For 14 crystals that contain palladium, the table gives the shear modulus, volume per atom, formation energy and bulk modulus as calculated with PET-OMat-S in UPET 0.3.1.

| crystal | structure | shear modulus (GPa) | volume per atom (Å³) | formation energy (eV/atom) | bulk modulus (GPa) |
|---|---|---|---|---|---|
| Pd3Pt3Si2Ge | P-6 | 51.8 | 15.061 | -0.65 | 181.88 |
| CoNi12PdPt2 | Fmm2 | 71.2 | 11.788 | -0.01 | 199.92 |
| PdPtSi2 | Pmc2_1 | 61.0 | 15.206 | -0.60 | 158.64 |
| Ni2PdPtSi3Ge | Pm | 62.9 | 14.017 | -0.49 | 151.65 |
| PdPtSi2 | P4/mmm | 6.7 | 14.399 | -0.25 | 172.04 |
| MnFeNiPd | Ama2 | 24.7 | 13.110 | -0.03 | 150.22 |
| MnFePd2 | Pmmm | 102.9 | 12.870 | -0.08 | 150.69 |
| MnFe2Pd8Pt | Pmm2 | 63.7 | 14.828 | -0.17 | 151.77 |
| Co6CuPd | Pmm2 | 76.0 | 11.605 | 0.05 | 176.51 |
| MnFePd3Pt3 | Amm2 | 68.2 | 14.932 | -0.24 | 172.86 |
| Cu3Pd7 | C2 | 44.5 | 14.419 | -0.05 | 154.17 |
| Fe3Pd | Fm-3m | 45.0 | 12.941 | 0.09 | 165.62 |
| K4PdPtC4 | P-3m1 | 16.4 | 24.629 | -0.10 | 36.62 |
| MnCoPdPt | Pmm2 | 72.5 | 14.079 | -0.15 | 143.22 |

The table places CoNi12PdPt2 at one end of the bulk modulus range, with 199.92 GPa, and K4PdPtC4 at the other, with 36.62 GPa. Sorting by volume per atom does not bring the bulk modulus values into any clear order. Calculations of this kind do not show whether all of these crystals can be made, and some of them exist only on paper.